### Overview of the volume per atom, bulk modulus and shear modulus of crystals that contain cadmium

This table gives the volume per atom, bulk modulus and shear modulus of 12 crystals that contain cadmium. All values were calculated with SevenNet-0 using SevenNet.

| crystal | structure | volume per atom (Å³) | bulk modulus (GPa) | shear modulus (GPa) |
|---|---|---|---|---|
| ZnCd3HgTe4Se | C222 | 33.72 | 37 | 10.71 |
| ZnCdSi2Bi4 | I-4 | 33.18 | 35 | 5.87 |
| Mg3Zn2CdTe6 | Pm | 33.06 | 36 | 11.67 |
| Cd3Se2S | I-4m2 | 28.68 | 47 | 13.84 |
| Zn3CdSe4 | P-43m | 25.13 | 54 | 18.49 |
| Sc3Cd2AgSn3 | Amm2 | 22.96 | 67 | 4.23 |
| LaCdNiSi | Cmmm | 20.84 | 77 | 24.03 |
| CaZnCd2O4 | Pm | 16.02 | 88 | 20.82 |
| CdSi2PbO7 | C2 | 13.06 | 118 | 44.39 |
| TaCdO3 | cubic perovskite | 12.98 | 173 | 46.74 |
| ZnCd4O5 | R-3m | 12.94 | 142 | 37.30 |
| Mg2Cd2SiSnO8 | Imm2 | 12.11 | 130 | 37.95 |

Looking at the bulk moduli and volumes per atom together, a higher bulk modulus is mostly accompanied by a smaller volume per atom. For TaCdO3 and Mg2Cd2SiSnO8, the trend is reversed: TaCdO3 has the higher bulk modulus of the two (173 GPa and 130 GPa), but the volume per atom of TaCdO3 (12.98 Å³) is larger than that of Mg2Cd2SiSnO8 (12.11 Å³). Of the crystals in the table, ZnCd3HgTe4Se has the largest volume per atom (33.72 Å³) and Mg2Cd2SiSnO8 the smallest (12.11 Å³).